**Maximum atomic spin moment and maximum gap near the Fermi level for a set of point defects in crystals that contain aluminium**

Here we compare 9 point defects in crystals that contain aluminium. For each one the table gives the maximum atomic spin moment and maximum gap near the Fermi level. The values come from LDA calculations in CP2K. r2SCAN provides the relaxed structures. The calculations here start from them.

| crystal | crystal structure | defect | max. spin moment of an atom (μB) | max. gap near the Fermi level (eV) |
|---|---|---|---|---|
| MgAlInO4 | Imma | Hg-doped, cell of 28 atoms | 0.165 | 1.4 |
| Sc2AlGaN4 | I-4 | Al vacancy, cell of 31 atoms | 0.248 | 2.1 |
| Al2B3N5 | R3m | Pb-doped, cell of 40 atoms | 0.381 | 1.3 |
| AlGaAsP | R3m | As vacancy, cell of 27 atoms | 0.387 | 1.0 |
| AlN | rock salt | Si-doped, cell of 54 atoms | 0.423 | 3.5 |
| AlF3 | R-3c | F vacancy, cell of 31 atoms | 0.539 | 5.1 |
| Al2O3 | C2/m | Ge-doped, cell of 30 atoms | 0.586 | 2.5 |
| YAlO3 | Pnma | 4.17% P | 0.683 | 3.4 |
| AlIn2N3 | Cm | In vacancy (site 2 of 4), cell of 35 atoms | 0.727 | 0.3 |

At the top of the maximum gap near the Fermi level scale stands the F vacancy in AlF3, with 5.1 eV. At the bottom stands the In vacancy in AlIn2N3, with 0.3 eV. Compare the maximum gap near the Fermi level with the maximum atomic spin moment. No clear trend links them in this set.